Using VASP with PBE+D3(BJ), the formation energy, density and mean nearest-neighbour distance were calculated for 18 crystals that contain arsenic, and the results are collected in the table below. The column with the mean atomic mass follows from the formula alone and is not a calculated result.

\begin{tabular}{lrrrrr}
\hline
crystal & structure & formation energy (eV/atom) & density (g/cm³) & mean atomic mass (u) & mean nearest-neighbour distance (Å) \\
\hline
GaB3As2N2 & Cm & -0.1755 & 4.50 & 35.0 & 1.6757 \\
SbAsF6 & Pm & -2.2323 & 3.95 & 38.8 & 1.8884 \\
TaAsF8 & Cmmm & -2.5467 & 4.45 & 40.8 & 1.9045 \\
AsP2 & Pa-3 & 0.1504 & 4.13 & 45.6 & 2.2679 \\
MgZnAsCl & P3m1 & -0.6944 & 3.45 & 50.0 & 2.4646 \\
AlAs & wurtzite & -0.4112 & 3.72 & 51.0 & 2.4525 \\
VInAs2Cl2 & Amm2 & -0.4249 & 4.27 & 64.4 & 2.4684 \\
LiAsBr4 & R-3m & -0.7513 & 4.63 & 66.9 & 2.7223 \\
Zn3As2 & Pn-3m & 0.0924 & 5.71 & 69.2 & 2.5368 \\
AlInAs2 & R3m & -0.2695 & 4.75 & 72.9 & 2.4990 \\
AlGa3In2As6 & P31m & -0.2555 & 5.14 & 76.3 & 2.4808 \\
SbAs2PI2 & P-6m2 & 0.1419 & 6.27 & 92.7 & 2.9053 \\
ZnCdAsI & P3m1 & -0.3120 & 5.40 & 94.9 & 2.5978 \\
Sc2Bi2AsCl & P3m1 & -0.6451 & 6.83 & 103.0 & 2.8893 \\
CdHgAsCl & P3m1 & -0.2541 & 5.85 & 105.8 & 2.6350 \\
Cd2AsI & R3m & -0.2757 & 5.37 & 106.7 & 2.6803 \\
Sb4As3I3 & C2/m & 0.0196 & 6.12 & 109.3 & 2.8031 \\
GaIn5Bi5As & Pmm2 & 0.0104 & 8.74 & 147.0 & 3.0247 \\
\hline
\end{tabular}

Looking at the mean nearest-neighbour distance, the two ends of the range are GaIn5Bi5As with 3.0247 Å and GaB3As2N2 with 1.6757 Å. The mean nearest-neighbour distance and the mean atomic mass seem to follow each other: in most cases, a crystal with a larger mean nearest-neighbour distance also has a higher mean atomic mass. An exception is SbAs2PI2: its mean nearest-neighbour distance is larger than that of Cd2AsI (2.9053 Å against 2.6803 Å), yet its mean atomic mass is lower (92.7 u against 106.7 u).